For 7 crystals of space group P2/m, the formation energy, maximum atomic spin moment and mean nearest-neighbour distance were calculated with r2SCAN. The calculations were done in VASP. The table shows the results.

```json
[
  {"crystal": "MnNiPdPt", "formation energy (eV/atom)": -0.2888, "max. spin moment of an atom (μB)": 4.03, "mean nearest-neighbour distance (Å)": 2.658},
  {"crystal": "MnGaTe2I", "formation energy (eV/atom)": -0.2961, "max. spin moment of an atom (μB)": 4.39, "mean nearest-neighbour distance (Å)": 2.790},
  {"crystal": "MnGaSe2I", "formation energy (eV/atom)": -0.5164, "max. spin moment of an atom (μB)": 4.37, "mean nearest-neighbour distance (Å)": 2.610},
  {"crystal": "VCuI2F", "formation energy (eV/atom)": -1.0678, "max. spin moment of an atom (μB)": 2.66, "mean nearest-neighbour distance (Å)": 2.449},
  {"crystal": "VCuBr2F", "formation energy (eV/atom)": -1.2948, "max. spin moment of an atom (μB)": 2.66, "mean nearest-neighbour distance (Å)": 2.333},
  {"crystal": "TiV3O8", "formation energy (eV/atom)": -2.8244, "max. spin moment of an atom (μB)": 1.31, "mean nearest-neighbour distance (Å)": 1.907},
  {"crystal": "TiNbV2O8", "formation energy (eV/atom)": -2.9092, "max. spin moment of an atom (μB)": 1.44, "mean nearest-neighbour distance (Å)": 1.935}
]
```

The columns for maximum atomic spin moment and mean nearest-neighbour distance show a trend. The mean nearest-neighbour distance mostly increases as the maximum atomic spin moment increases. The trend does not hold for MnGaSe2I and MnNiPdPt. MnGaSe2I has a maximum atomic spin moment of 4.37 μB, while MnNiPdPt has 4.03 μB. However, MnGaSe2I has a mean nearest-neighbour distance of 2.610 Å, which is smaller than the 2.658 Å of MnNiPdPt. A mean maximum atomic spin moment of 2.02 μB is found for the 4 crystals that contain vanadium. The remaining crystals give a mean of 4.26 μB.